# Defect formation energy and density of states near the Fermi level of tin interstitials

This table contains calculated values of defect formation energy and density of states near the Fermi level for 8 tin interstitials. The calculations used PBEsol and were carried out in VASP.

```
crystal     crystal structure                                                                    defect  defect formation energy (eV)  DOS within 0.4 eV of the Fermi level (states/eV per atom)
CoSn2                  I4/mcm                                         Sn interstitial, cell of 25 atoms                         5.470                                                      0.515
AuSn2                fluorite                                         Sn interstitial, cell of 25 atoms                         1.431                                                      0.467
Si2Ge3Sn                 P3m1                                         Sn interstitial, cell of 25 atoms                         2.652                                                      0.278
Al4Cu4PdSn                 Cm                                         Sn interstitial, cell of 31 atoms                         2.761                                                      0.274
CdSnTe2                  R-3m                                         Sn interstitial, cell of 29 atoms                         1.701                                                      0.262
Li3Ag3Sn2                Pmm2  Sn interstitial, −1% biaxial strain in the (001) plane, cell of 33 atoms                         1.658                                                      0.242
GeSn              zinc blende                                         Sn interstitial, cell of 33 atoms                         2.735                                                      0.236
SiGe3Sn2                 P3m1                                         Sn interstitial, cell of 25 atoms                         2.320                                                      0.191
```

From these data, no systematic connection between defect formation energy and density of states near the Fermi level can be stated.

The defects are neutral. Their energies refer to atoms exchanged with the pure elements.